## Net spin moments per atom for a set of crystals that contain oxygen

Listed are 7 crystals that contain oxygen and their net spin moments per atom. The calculations used LDA and were carried out in SIESTA. Before these calculations, the structures had been relaxed with PBE. The mean atomic mass is given for reference. It is derived from the formula, not computed.

| crystal | structure | mean atomic mass (u) | net moment per atom (μB) |
|---|---|---|---|
| CsMo2O6 | Fd-3m | 47 | 0.00 |
| CaZrFe2O6 | R32 | 34 | 0.00 |
| Na2IrO3 | C2/m | 48 | 0.01 |
| CsCr2O6 | Fd-3m | 37 | 0.07 |
| Li2IrWO6 | R-3 | 49 | 0.08 |
| Ta3CrO8 | Immm | 60 | 0.22 |
| Cr2CuO4 | spinel | 33 | 0.71 |

Sorted by mean atomic mass, the crystals show no orderly pattern in their net spin moments per atom. The mean net spin moment per atom is 0.33 μB for the 3 crystals that contain chromium and 0.02 μB for all others.